A look at elastic constant C33, density, Debye temperature and minimum optical phonon frequency in crystals that contain manganese

Each of the 10 crystals that contain manganese in this table comes with its elastic constant C33, density, Debye temperature and minimum optical phonon frequency, as calculated with PET-OMat-S in UPET 0.3.1.

| crystal | structure | C33 (GPa) | density (g/cm³) | elastic Debye temperature (K) | min. optical phonon at Γ (cm⁻¹) |
|---|---|---|---|---|---|
| Mn2Mo | P6_3/mmc | 418.3 | 9.25 | 461 | 102 |
| VMnP2 | P-3m1 | 331.7 | 5.45 | 581 | 225 |
| MnFe3 | R-3m | 309.5 | 8.26 | 468 | 153 |
| MnIn2FeO6 | P-6m2 | 249.2 | 5.92 | 467 | 80 |
| Mn2CoNi | P4/mmm | 235.3 | 7.84 | 445 | 183 |
| Mn4Pt5 | I4/mmm | 199.4 | 14.61 | 256 | 50 |
| MnCrGeP | P3m1 | 199.3 | 6.72 | 486 | 167 |
| MnZn3Cd2O6 | P3m1 | 177.6 | 5.58 | 328 | 36 |
| MnZn2CdO4 | P3m1 | 173.5 | 5.38 | 339 | 50 |
| Mn6GePb | P4/mmm | 143.3 | 9.60 | 352 | 113 |

Crystals with a higher minimum optical phonon frequency tend to have a higher Debye temperature as well, though not in every case. Compare Mn2CoNi with MnFe3. Mn2CoNi has a higher minimum optical phonon frequency, 183 cm⁻¹ against 153 cm⁻¹, and still its Debye temperature, at 445 K, is lower than that of MnFe3, at 468 K.